For 11 crystals of space group R32, the formation energies were calculated with PBEsol using Quantum ESPRESSO. The results are collected in the following table. No calculation is involved in the mean atomic mass, which is fixed by the chemical formula.

| crystal | mean atomic mass (u) | formation energy (eV/atom) |
|---|---|---|
| Y2TiSnO6 | 44.04 | -2.71 |
| RbLiTa2O6 | 55.03 | -2.64 |
| TaNbAg2O6 | 58.56 | -1.96 |
| Zr3Hf3C2N2 | 86.12 | -1.17 |
| KP2HO6 | 19.80 | -1.13 |
| VAlS3 | 34.82 | -0.99 |
| SrAl2B2Se7 | 59.67 | -0.56 |
| Ti3Nb3Bi2 | 105.03 | -0.10 |
| Pb5Sb | 192.96 | 0.01 |
| Cu5As | 65.44 | 0.04 |
| Au5As | 176.63 | 0.10 |

The crystals Au5As and Y2TiSnO6 mark the two ends of the range in formation energy, with 0.10 eV/atom and -2.71 eV/atom, respectively. The mean atomic mass and the formation energy show a broad tendency to go together. Crystals with a higher mean atomic mass mostly also have a higher formation energy. Against this tendency, RbLiTa2O6 has a higher mean atomic mass than KP2HO6 (55.03 u and 19.80 u) but a lower formation energy (-2.64 eV/atom and -1.13 eV/atom).